**Maximum gap near the Fermi level and distance to the site's neighbours of point defects in crystals that contain sulfur**

This table covers 17 point defects in crystals that contain sulfur. Their maximum gap near the Fermi level and distance to the site's neighbours were calculated in VASP 6.6.1 at the PBE level.

| crystal | crystal structure | defect | max. gap near the Fermi level (eV) | mean distance to neighbours (Å) |
|---|---|---|---|---|
| Sn2SeS3 | Imm2 | Te-doped, cell of 24 atoms | 0.255 | 2.9072 |
| CdS | wurtzite | 12.5% As, −0.8% biaxial strain in the (0001) plane | 0.590 | 2.6177 |
| Cd2SeS | P3m1 | In-doped, cell of 36 atoms | 0.507 | 2.6487 |
| HfSn3S8 | R-3m | 6.25% Cl | 0.744 | 2.8043 |
| WTeS | – | 25% Sb, sheet | 0.896 | 2.7992 |
| RuGeS | Pmn2_1 | Al-doped, cell of 24 atoms | 0.386 | 2.5240 |
| Mg2TeS | Cm | 12.5% Bi | 0.810 | 2.8289 |
| Bi2Sb2Te4SeS | – | Pb-doped, sheet, cell of 20 atoms | 0.739 | 3.1922 |
| LiYS2 | R-3m | 25% Ti | 1.194 | 2.5643 |
| ZnCdSeS | Pmm2 | 12.5% Al, +2% biaxial strain in the (010) plane | 0.865 | 2.3933 |
| Mg2SeS | P3m1 | P-doped, cell of 36 atoms | 2.214 | 2.5312 |
| ScSbTe2S | – | 25% Ge, sheet | 1.007 | 2.9780 |
| Zn4CdS5 | R3m | 20% N | 0.446 | 2.3450 |
| Zn2SeS | R3m | P-doped, cell of 28 atoms | 1.300 | 2.3195 |
| BaSnS2 | P2_1/c | La-doped, cell of 32 atoms | 1.457 | 2.9738 |
| Cd8Te3SeS4 | P3m1 | 25% P | 0.357 | 2.5200 |
| AlCuS2 | I-42d | Br-doped, cell of 32 atoms | 1.094 | 2.9770 |

For these crystals, knowing the maximum gap near the Fermi level says little about the distance to the site's neighbours. The largest distance to the site's neighbours in the table belongs to Pb-doped Bi2Sb2Te4SeS (3.1922 Å), the smallest to P-doped Zn2SeS (2.3195 Å).